Listed are 19 point defects in crystals that contain zirconium and their substitution energy and distance to the site's neighbours. The calculations used PET-OMat-S and were carried out in UPET.

```
crystal    crystal structure                                                               defect  substitution energy (eV)  mean distance to neighbours (Å)
Zr3SiO8                 Cmmm                                           Sb-doped, cell of 24 atoms                       6.6                            2.142
ZrSiO4              I4_1/amd                                           Ga-doped, cell of 36 atoms                       5.3                            1.817
ZrHfAl4C5                R3m                                           Zn-doped, cell of 33 atoms                       2.7                            2.099
ZrHfTiN3                P3m1                                            V-doped, cell of 24 atoms                       1.8                            2.229
Zr2HfN3                P-3m1                                           Nb-doped, cell of 24 atoms                       1.6                            2.315
ZrTi2N3                P-3m1                                           Nb-doped, cell of 24 atoms                       1.5                            2.211
ZrNi2            cubic Laves                                           Ag-doped, cell of 24 atoms                       1.4                            2.551
Cs2ZrI6                Fm-3m                                           Ti-doped, cell of 36 atoms                       1.2                            2.780
Zr2CN                   R-3m                                           Cl-doped, cell of 32 atoms                       1.1                            2.526
ZrHg3             Cu3Au type                                           Sn-doped, cell of 32 atoms                       0.8                            3.248
Zr3HfC4                 Cmmm  Ti-doped, −2.4% biaxial strain in the (110) plane, cell of 32 atoms                       0.5                            2.272
ZrHfSn                 P-62m                                           Nb-doped, cell of 27 atoms                       0.4                            2.827
ScZr3Co8                 R3m                                           Lu-doped, cell of 48 atoms                       0.3                            2.911
NaZrAl4                   Pm                                           Hg-doped, cell of 24 atoms                       0.2                            3.103
ZrCo2Si2              I4/mmm                                           Ru-doped, cell of 25 atoms                       0.2                            2.313
ZrTiSi2               Pmn2_1                                           Hf-doped, cell of 32 atoms                      -0.1                            2.712
ZrPtGe          half-Heusler                                           Lu-doped, cell of 24 atoms                      -0.1                            2.760
Zr3Hf               P6_3/mmc                                           Sc-doped, cell of 24 atoms                      -0.2                            3.215
ZrHfWMo3                 R3m                                           Re-doped, cell of 24 atoms                      -0.5                            2.683
```

The substitution energy is highest for Sb-doped Zr3SiO8, at 6.6 eV, and lowest for Re-doped ZrHfWMo3, at -0.5 eV. There is a broad trend in the table. A higher substitution energy tends to go with a smaller distance to the site's neighbours, though not in every case. Not every crystal fits. Sn-doped ZrHg3 has the higher substitution energy (0.8 eV, against -0.5 eV for Re-doped ZrHfWMo3) but the larger distance to the site's neighbours (3.248 Å, against 2.683 Å). The defects are neutral. Their energies are for atoms exchanged with the pure elements.